## Band gap and mean nearest-neighbour distance of crystals that contain oxygen

For 11 crystals that contain oxygen, the table gives the band gap and mean nearest-neighbour distance as calculated with LDA in VASP.

| crystal | band gap (eV) | mean nearest-neighbour distance (Å) |
|---|---|---|
| SiO2 (P4_32_12) | 5.505 | 1.6130 |
| ZrSiO4 (P321) | 4.501 | 1.7490 |
| SnSiO4 (P-42_1m) | 2.237 | 1.8247 |
| TiZnMoO6 (Cm) | 2.084 | 1.8107 |
| KZr2BiO6 (Fm-3m) | 0.882 | 2.2155 |
| GeSnO2 (P4mm) | 0.355 | 2.1029 |
| ZnCd3O4 (Cm) | 0.000 | 2.0522 |
| Ca2O (R-3m) | 0.000 | 2.3995 |
| CdCuW2O8 (P2) | 0.000 | 1.8859 |
| BaCaVO4 (I4mm) | 0.000 | 2.0798 |
| Ba3Sr3SnPbO2 (P-4m2) | 0.000 | 2.7939 |

In most cases, a crystal with a larger band gap has a smaller mean nearest-neighbour distance. The tendency does not hold for KZr2BiO6 and CdCuW2O8: KZr2BiO6 has the larger band gap, 0.882 eV against 0.000 eV, but a larger mean nearest-neighbour distance, 2.2155 Å against 1.8859 Å. The 3 crystals that contain silicon have a mean band gap of 4.081 eV. For the others, the mean is 0.415 eV.